For 12 point defects in crystals that contain tantalum, the change in volume per atom and distance to the site's neighbours have been calculated with PET-OMat-S, using UPET. The results are collected in the table below.

\begin{tabular}{lrrrr}
\hline
crystal & crystal structure & defect & change in volume (\%) & mean distance to neighbours (Å) \\
\hline
Ta & bcc & Cu-doped, cell of 32 atoms & -0.8 & 2.825 \\
TaNbRu6 & P4/mmm & Ir-doped, cell of 32 atoms & 0.1 & 2.763 \\
Ta5Si3 & P6\_3/mcm & Mo-doped, cell of 32 atoms & -0.6 & 2.610 \\
TaNbAsP & Imm2 & 20\% Si & 0.6 & 2.595 \\
TaNbP2 & Cm & 6.25\% Si & 0.4 & 2.583 \\
TaMnSi & P-62m & As-doped, cell of 27 atoms & 0.6 & 2.488 \\
TaVP2 & C2 & 16.7\% Fe & -0.5 & 2.438 \\
TaNbO5 & Pmm2 & Zr-doped, cell of 28 atoms & 2.0 & 2.177 \\
Ta2O5 & Cmmm & 2\% N & 0.1 & 2.008 \\
RbTaO3 & C2/m & 4.17\% N & 0.5 & 2.007 \\
MgTa2O6 & P4\_2/mnm & Mo-doped, cell of 36 atoms & -0.4 & 1.995 \\
TaSi4C5 & P3m1 & P-doped, cell of 40 atoms & -0.6 & 1.840 \\
\hline
\end{tabular}

The change in volume per atom ranges from −0.8 % for Cu-doped Ta to 2.0 % for Zr-doped TaNbO5. The values of distance to the site's neighbours and change in volume per atom do not appear to be related in any systematic way here. Taking separately the 4 crystals that contain niobium, one obtains a mean change in volume per atom of 0.8 %. The other crystals give a mean of −0.2 %.